The density, minimum direct gap and mean nearest-neighbour distance in this table rest on calculations with WC in SIESTA 5.4.2 and cover 8 crystals that contain tantalum.

| crystal | density (g/cm³) | minimum direct gap (eV) | mean nearest-neighbour distance (Å) |
|---|---|---|---|
| K3TaO8 (I-42m) | 4.0 | 3.22 | 1.8416 |
| TaVO5 (Pmn2_1) | 5.7 | 1.76 | 1.7915 |
| TaAlO4 (I4_1md) | 7.3 | 2.44 | 1.9140 |
| Ta2O5 (Cmmm) | 7.6 | 2.68 | 1.9340 |
| Ta2O5 (C2/c) | 8.9 | 3.27 | 1.8948 |
| ScTaPb2O6 (Fm-3m) | 9.2 | 2.52 | 2.1650 |
| LuTaO4 (C2/c) | 9.9 | 4.00 | 1.9581 |
| LuTaO4 (P-4m2) | 10.5 | 2.60 | 2.0771 |

- The table shows a tendency for the density to be higher when the mean nearest-neighbour distance is larger.
- One exception involves K3TaO8 and TaVO5. The mean nearest-neighbour distance of K3TaO8 (1.8416 Å) exceeds that of TaVO5 (1.7915 Å), while its density (4.0 g/cm³) is lower than that of TaVO5 (5.7 g/cm³).
- At 10.5 g/cm³, the density of LuTaO4 (P-4m2) is the highest in the table. The lowest density belongs to K3TaO8, with 4.0 g/cm³.